Elastic constant C12, density and heat capacity at 300 K of crystals of space group P6_3mc: calculated values

The following table covers 7 crystals of space group P6_3mc. The elastic constant C12, density and heat capacity at 300 K given there were calculated in UPET with PET-OMAD-S.

\begin{tabular}{lrrr}
\hline
crystal & C12 (GPa) & density (g/cm³) & isobaric heat capacity at 300 K (J/(K·mol of atoms)) \\
\hline
SiC & 113 & 3.2 & 13.7 \\
KSnP & 20 & 3.6 & 23.6 \\
KSnAs & 18 & 4.2 & 24.5 \\
ZnS & 58 & 4.2 & 22.6 \\
KSnSb & 15 & 4.4 & 25.2 \\
CdS & 53 & 4.8 & 23.2 \\
KSnBi & 15 & 5.4 & 25.0 \\
\hline
\end{tabular}

There is a general tendency for the elastic constant C12 to be lower where the heat capacity at 300 K is higher. The mean heat capacity at 300 K is 24.6 J/(K·mol of atoms) for the 4 crystals that contain potassium, against 19.8 J/(K·mol of atoms) for the rest.